For 12 crystals that contain ruthenium we calculated the density of states near the Fermi level and Fermi velocity with r2SCAN in the unnamed plane-wave code, and the table collects those values. Just so it's clear, the relaxation of the structures was done earlier, with PBEsol. The mean atomic mass is set by the formula alone, and the calculations don't enter into it.

```
crystal,structure,DOS within 0.2 eV of the Fermi level (states/eV per atom),mean atomic mass (u),mean Fermi velocity (×10⁵ m/s)
IrRu,P-3m1,0.812,146.6,5.6
IrRu,C2/m,0.860,146.6,6.9
RuW,R-3m,0.866,142.5,6.0
CoRu2Sn,Heusler,0.768,94.9,3.7
CuRu3,Cu3Au type,0.887,91.7,4.7
TiGaAgRu,I-4m2,0.570,81.6,4.0
NbAlRu2,P4/mmm,0.268,80.5,4.8
CoRu,R-3m,1.248,80.0,4.1
CoRu,CsCl type,1.236,80.0,4.1
NiRu,P4/mmm,1.172,79.9,4.3
TiAlAgRu,I-4m2,0.612,70.9,3.7
AlCuRu,I4mm,0.938,63.9,3.1
```

A crystal with a higher Fermi velocity here usually also has a higher mean atomic mass, though it isn't a strict rule. If you compare NiRu with CoRu2Sn, it goes against the trend. NiRu has the higher Fermi velocity (4.3 ×10⁵ m/s against 3.7 ×10⁵ m/s), and still its mean atomic mass (79.9 u) is lower than that of CoRu2Sn (94.9 u).

The Fermi velocity spans from 3.1 ×10⁵ m/s for AlCuRu up to 6.9 ×10⁵ m/s for IrRu (C2/m). Averaged over the 3 crystals that contain aluminium, the Fermi velocity is 3.9 ×10⁵ m/s, while the others come to 4.8 ×10⁵ m/s.